### Calculated band gap and effective electron mass of crystals of three elements

The entries in the table are the band gap and effective electron mass of 11 crystals of three elements, computed with GLLB-SC in GPAW 26.7.0. The atomic positions and cell shapes had already been relaxed with r2SCAN before the present calculations. The mean atomic mass in the table is not a result of the calculations but follows directly from the chemical formula.

| crystal | structure | band gap (eV) | mean atomic mass (u) | electron mass (mₑ) |
|---|---|---|---|---|
| GaAgSe2 | I-42d | 1.11 | 83.88 | 0.1 |
| Zr3Ge3N8 | C2 | 3.41 | 43.12 | 0.8 |
| ScTaO4 | I-4m2 | 5.24 | 48.32 | 0.7 |
| MgZn3O4 | Cc | 3.26 | 35.56 | 0.3 |
| CuSbSe2 | Pnma | 1.36 | 85.81 | 0.5 |
| Hf3Si3N8 | P-6 | 4.38 | 52.27 | 0.4 |
| TlBiSe2 | R-3m | 0.80 | 142.83 | 0.2 |
| K2PtC2 | P-3m1 | 2.45 | 59.46 | 0.4 |
| GaAl3As4 | Cm | 1.84 | 56.29 | 0.2 |
| TlBiS2 | R-3m | 1.27 | 119.37 | 0.2 |
| CsTlBr3 | Fm-3m | 0.81 | 115.40 | 0.2 |

If the crystals are compared in pairs, the one with the higher mean atomic mass mostly has the smaller band gap. An exception is found in ScTaO4 and MgZn3O4, where the crystal with the higher mean atomic mass, ScTaO4 (48.32 u against 35.56 u), has the larger band gap, 5.24 eV against 3.26 eV. If we separate the 3 crystals that contain thallium from the others, their mean band gap is 0.96 eV against 2.88 eV.